# Films with (100) faces and their work function, density of states near the Fermi level and maximum atomic spin moment

This table covers 15 films with (100) faces. Their work function, density of states near the Fermi level and maximum atomic spin moment were calculated with LDA using SIESTA 5.4.2. All structures were first relaxed with PBEsol.

\begin{tabular}{lrrrrr}
\hline
crystal & crystal structure & film & work function (eV) & DOS within 0.2 eV of the Fermi level (states/eV per atom) & max. spin moment of an atom (μB) \\
\hline
LiNiO2(100) & C2/m & 7.1 Å & 6.7 & 0.575 & 0.6 \\
NiPd(100) & C2/m & 8.5 Å & 5.4 & 1.705 & 0.8 \\
VO2(100) & P4\_2/mnm & 11.3 Å & 5.9 & 0.548 & 1.2 \\
Co3IrRu2(100) & – & 9 Å, Ir at the surface & 5.2 & 1.508 & 1.3 \\
Co3RhRu2(100) & – & 9 Å, Rh at the surface & 4.9 & 1.502 & 1.3 \\
Co3B(100) & Pnma & 7.6 Å & 4.9 & 1.071 & 1.6 \\
NbVO4(100) & P-42\_1m & 4.7 Å & 5.2 & 0.503 & 1.6 \\
CoPd(100) & Pmmn & 5.3 Å & 4.7 & 1.065 & 2.0 \\
YMnAl(100) & P4/nmm & 8.4 Å & 3.4 & 0.922 & 2.4 \\
MnAlGe(100) & P4/nmm & 3.8 Å & 4.5 & 0.875 & 2.7 \\
Fe2Co(100) & Fmmm & 5.6 Å & 3.9 & 1.222 & 2.9 \\
Fe3Ni2Pt(100) & Cmmm & 7.2 Å & 4.8 & 1.055 & 3.1 \\
Li4VMnO4F2(100) & – & 9 Å, Mn at the surface & 4.4 & 0.313 & 3.3 \\
MnCoAs(100) & Pmm2 & 12.4 Å & 4.2 & 0.880 & 3.5 \\
Mn2Au5(100) & C2/m & 4.5 Å & 4.9 & 0.483 & 4.1 \\
\hline
\end{tabular}

Crystals with a larger work function tend to have a smaller maximum atomic spin moment. Against the trend, Mn2Au5(100) combines a larger work function than YMnAl(100) (4.9 eV versus 3.4 eV) with a larger maximum atomic spin moment (4.1 μB versus 2.4 μB). LiNiO2(100) shows the largest work function in the table (6.7 eV), while YMnAl(100) shows the smallest (3.4 eV).